## Calculated band gaps of crystals that contain boron

Using revPBE+D3(BJ) in Quantum ESPRESSO, we calculated the band gaps of 8 crystals that contain boron, and the results are collected in the table below. Before any of these values were calculated, the structures were relaxed using PBEsol. The mean atomic mass needs no calculation of this kind, as it follows from the formula alone.

| crystal | band gap (eV) | mean atomic mass (u) |
|---|---|---|
| AlBAsN (R3m) | 0.32 | 31.68 |
| Al3In2BN6 (P1) | 2.34 | 33.79 |
| AlBPN (R3m) | 0.84 | 20.69 |
| Al2Ga3BN6 (Cm) | 3.07 | 29.83 |
| BAsO4 (I-4) | 4.69 | 24.95 |
| AlBSbN (R3m) | 0.00 | 43.39 |
| Ga3B3Sb4As2 (Cm) | 0.00 | 73.21 |
| AlBN2 (Cm) | 5.04 | 16.45 |

Moving one element down its group, the band gap falls at every step: AlBPN 0.84 eV, AlBAsN 0.32 eV, AlBSbN 0.00 eV. A higher mean atomic mass tends to go with a smaller band gap in this table. One pair that breaks the pattern is Al2Ga3BN6 and AlBPN. Although Al2Ga3BN6 has a higher mean atomic mass (29.83 u, compared with 20.69 u for AlBPN), its band gap is larger (3.07 eV, compared with 0.84 eV).